For 6 crystals that contain aluminium, I calculated longitudinal speed of sound, formation energy and elastic constant C12 with PW91 in GPAW, and the table collects them.

| crystal | longitudinal speed of sound (km/s) | formation energy (eV/atom) | C12 (GPa) |
|---|---|---|---|
| AlAs (zinc blende) | 5.81 | −0.53 | 50 |
| Al3Rh (Cu3Au type) | 6.02 | −0.48 | 101 |
| ScAl3 (Cu3Au type) | 7.58 | −0.47 | 41 |
| LuAl3 (Cu3Au type) | 5.27 | −0.42 | 39 |
| AlSb (zinc blende) | 4.65 | −0.22 | 36 |
| LiAl3 (Cu3Au type) | 7.20 | −0.12 | 33 |

For LiAl3 the elastic constant C12 is 33 GPa, the lowest in the set, whereas Al3Rh reaches 101 GPa, the highest. There is a tendency for elastic constant C12 and formation energy to move in opposite directions: where the elastic constant C12 is higher, the formation energy is usually lower. Al3Rh goes against this: its elastic constant C12 is higher than that of AlAs (101 GPa against 50 GPa), yet its formation energy is higher, −0.48 eV/atom against −0.53 eV/atom.